## Listing of Young's modulus and lattice parameter c for crystals of space group Cmmm that contain boron

Runs with SevenNet-l3i5 in SevenNet give the Young's modulus and lattice parameter c of 11 crystals of space group Cmmm that contain boron shown below.

| crystal | Young's modulus (GPa) | c (Å) |
|---|---|---|
| MgMn2B2 | 203.6 | 2.839 |
| Mn2GaB2 | 232.4 | 2.879 |
| Mn2InB2 | 159.9 | 2.891 |
| AlRe2B2 | 193.8 | 3.016 |
| MnWMoB2 | 309.8 | 3.168 |
| FeWMoB2 | 293.2 | 3.211 |
| RuWMoB2 | 269.9 | 3.255 |
| CoWMoB2 | 298.0 | 3.302 |
| AlCu2B2 | 79.5 | 3.433 |
| Hf2AlB2 | 236.2 | 3.496 |
| LuGaB4 | 217.6 | 3.587 |

At the top in lattice parameter c stands LuGaB4 with 3.587 Å, at the bottom MgMn2B2 with 2.839 Å. The table shows no consistent connection between Young's modulus and lattice parameter c.